Calculated Young's modulus, elastic constant C11 and mean nearest-neighbour distance for crystals with the cubic perovskite structure

This page collects the Young's modulus, elastic constant C11 and mean nearest-neighbour distance of 7 crystals with the cubic perovskite structure, as calculated with MACE-MPA-0 in MACE 0.3.16.

```
crystal  Young's modulus (GPa)  C11 (GPa)  mean nearest-neighbour distance (Å)
YTiO3                    217.6      375.8                               2.1107
LiNbO3                   213.8      375.4                               2.1626
NaNbO3                   238.6      373.2                               2.1703
MgSnO3                   208.9      312.2                               2.1776
KTaO3                    277.0      374.6                               2.1822
KNbO3                    250.7      336.6                               2.1965
RbMnF3                    77.5       94.1                               2.3447
```

Broadly speaking, crystals whose mean nearest-neighbour distance is larger mostly have a lower elastic constant C11. One exception is KTaO3 against NaNbO3: KTaO3 has the larger mean nearest-neighbour distance (2.1822 Å against 2.1703 Å), yet its elastic constant C11 is higher, at 374.6 GPa compared with 373.2 GPa. The series LiNbO3 2.1626 Å, NaNbO3 2.1703 Å, KNbO3 2.1965 Å changes a single element down a group, and the mean nearest-neighbour distance rises with each step. The mean nearest-neighbour distance is largest for RbMnF3 and smallest for YTiO3, at 2.3447 Å and 2.1107 Å respectively.